## Crystals with the rutile structure that contain oxygen: lattice parameter c, density, minimum direct gap and mean nearest-neighbour distance

The unnamed code was used to calculate the lattice parameter c, density, minimum direct gap and mean nearest-neighbour distance of 9 crystals with the rutile structure that contain oxygen with r2SCAN, and the results were entered in the table.

| crystal | c (Å) | density (g/cm³) | minimum direct gap (eV) | mean nearest-neighbour distance (Å) |
|---|---|---|---|---|
| ThO2 | 3.749 | 8.45 | 4.80 | 2.32 |
| CeO2 | 3.623 | 6.05 | 2.42 | 2.26 |
| ZrO2 | 3.257 | 5.30 | 4.13 | 2.10 |
| HfO2 | 3.220 | 9.27 | 4.53 | 2.09 |
| SnO2 | 3.201 | 6.90 | 1.77 | 2.06 |
| TiO2 | 2.954 | 4.25 | 2.22 | 1.95 |
| GeO2 | 2.870 | 6.22 | 2.51 | 1.88 |
| MnO2 | 2.861 | 5.25 | 0.38 | 1.87 |
| SiO2 | 2.669 | 4.27 | 6.51 | 1.76 |

No clear relation between the minimum direct gap and the density appeared in this table. Of the crystals listed, SiO2 had the largest minimum direct gap, 6.51 eV, and MnO2 had the smallest minimum direct gap, 0.38 eV. Where a single element was replaced by the one below it in its group, the minimum direct gap decreased each time (SiO2 6.51 eV, GeO2 2.51 eV, SnO2 1.77 eV).